Longitudinal speed of sound and shear modulus across crystals that contain molybdenum

Here are 8 crystals that contain molybdenum, each with its longitudinal speed of sound and shear modulus. The numbers come from calculations with PBE, run in the unnamed plane-wave code.

| crystal | longitudinal speed of sound (km/s) | shear modulus (GPa) |
|---|---|---|
| CsScWMoO8 (P3m1) | 3.3 | 15.1 |
| WMoPb2O8 (I-4) | 3.6 | 22.9 |
| WMo2Sn6 (C222) | 4.7 | 70.0 |
| MoSiAs (P4/nmm) | 6.2 | 84.6 |
| Mo3Ge (Pm-3n) | 6.3 | 118.6 |
| HfMoCN (P-3m1) | 6.5 | 139.7 |
| TiAg2MoO6 (P4/mmm) | 6.6 | 76.0 |
| ReMoO6 (P4/nmm) | 7.2 | 91.4 |

HfMoCN has the highest shear modulus in the table. The lowest belongs to CsScWMoO8. The longitudinal speed of sound and the shear modulus mostly move together. A higher longitudinal speed of sound usually comes with a higher shear modulus. Compare TiAg2MoO6 with Mo3Ge. The longitudinal speed of sound is 6.6 km/s for TiAg2MoO6 and 6.3 km/s for Mo3Ge. The shear modulus is 76.0 GPa for TiAg2MoO6 and 118.6 GPa for Mo3Ge. So TiAg2MoO6 has the higher longitudinal speed of sound but the lower shear modulus. The mean shear modulus comes to 36.0 GPa for the 3 crystals that contain tungsten. It comes to 102.1 GPa for all the others.